### Minimum direct gap, surface energy and electron affinity for a set of films that contain fluorine

I calculated the minimum direct gap, surface energy and electron affinity of 15 films that contain fluorine with r2SCAN in VASP 6.6.1, and the results are in the table below.

| crystal | crystal structure | film | minimum direct gap (eV) | surface energy (J/m²) | electron affinity (eV) |
|---|---|---|---|---|---|
| Li2TiF6(001) | P4_2/mnm | 13.6 Å | 5.18 | 0.319 | 3.7 |
| BaCdAsF(100) | P4/nmm | 6.6 Å | 1.04 | 0.715 | 2.7 |
| BeF2(0001) | P3_121 | 7.0 Å | 8.07 | 0.954 | 2.1 |
| PbF2(010) | Pnma | 9.6 Å | 4.78 | 0.386 | 1.6 |
| KSrCO3F(11-20) | P-6m2 | 10.5 Å | 4.30 | 0.504 | 1.4 |
| K2NaAlF6(110) | Fm-3m | 5.7 Å | 6.34 | 0.588 | 1.4 |
| CaClF(11-20) | P6_3/mmc | 5.9 Å | 5.70 | 0.680 | 1.2 |
| Cs3AlF6(110) | Fm-3m | 9.8 Å | 5.75 | 0.337 | 1.2 |
| ThNa2F6(10-10) | P-62m | 15.6 Å | 7.23 | 0.331 | 1.1 |
| LaOF(0001) | R-3m | 6.7 Å | 5.07 | 0.908 | 1.1 |
| KHF2(100) | I4/mcm | 5.6 Å | 7.92 | 0.275 | 1.0 |
| K2SiF6(110) | Fm-3m | 8.6 Å | 7.89 | 0.234 | 0.9 |
| Cs2SiF6(110) | Fm-3m | 12.5 Å | 7.48 | 0.186 | 0.7 |
| H4NF(10-10) | P6_3mc | 7.5 Å | 6.51 | 0.200 | 0.6 |
| CsKF2(110) | P4/mmm | 8.6 Å | 5.17 | 0.117 | 0.4 |

Of all the crystals here, BeF2(0001) has the highest surface energy (0.954 J/m²), while CsKF2(110) has the lowest (0.117 J/m²). On the whole, the surface energy tends to be higher where the electron affinity is larger. Li2TiF6(001) and LaOF(0001) go against this. The electron affinity of Li2TiF6(001) is larger (3.7 eV against 1.1 eV), but its surface energy is lower than that of LaOF(0001) (0.319 J/m² against 0.908 J/m²).